For 13 films with (100) faces, the mean nearest-neighbour distance, density of states near the Fermi level and surface energy are given in the following table. The values were obtained from calculations with PBEsol in VASP.

| crystal | crystal structure | film | mean nearest-neighbour distance (Å) | DOS within 0.2 eV of the Fermi level (states/eV per atom) | surface energy (J/m²) |
|---|---|---|---|---|---|
| Ga2InSb2As(100) | I-4m2 | 8.3 Å | 2.774 | 0.5 | 0.423 |
| VNiPt(100) | Imm2 | 4.0 Å | 2.419 | 1.5 | 2.737 |
| TaNbN2(100) | Imm2 | 4.4 Å | 2.094 | 0.8 | 3.354 |
| MgSc2Ga2(100) | P4/mbm | 10.8 Å | 2.724 | 0.9 | 1.577 |
| KNi2Sb2P2(100) | Immm | 15.7 Å | 2.430 | 0.5 | 0.872 |
| IrW(100) | Pmma | 8.9 Å | 2.631 | 0.8 | 3.023 |
| Al3Sn(100) | I4/mmm | 4.3 Å | 2.875 | 0.4 | 0.722 |
| AlSb(100) | I-4m2 | 10.9 Å | 2.820 | 0.5 | 0.536 |
| TiSi(100) | Cmmm | 7.3 Å | 2.618 | 0.7 | 1.740 |
| V3Co2RuSi3(100) | Imm2 | 5.8 Å | 2.278 | 1.0 | 2.140 |
| W2MoSi6(100) | C2/m | 3.9 Å | 2.439 | 0.9 | 2.509 |
| LiLaBi2(100) | P4/nmm | 9.1 Å | 2.925 | 0.4 | 0.966 |
| InNi2Bi(100) | Pmn2_1 | 8.0 Å | 2.546 | 0.6 | 1.036 |

In general, the surface energy tends to be higher where the density of states near the Fermi level is higher. This is a tendency, not a strict rule. The trend does not hold everywhere. Compared with TaNbN2(100), V3Co2RuSi3(100) has a higher density of states near the Fermi level (1.0 states/eV per atom against 0.8 states/eV per atom), but its surface energy is lower (2.140 J/m² against 3.354 J/m²).

A further exception is found for Ga2InSb2As(100) and LiLaBi2(100). The higher density of states near the Fermi level is held by Ga2InSb2As(100) (0.5 states/eV per atom against 0.4 states/eV per atom), yet its surface energy is lower: 0.423 J/m² compared with 0.966 J/m² for LiLaBi2(100). If only the 3 crystals that contain antimony are considered, a mean density of states near the Fermi level of 0.5 states/eV per atom is obtained, compared with 0.8 states/eV per atom for the remaining crystals.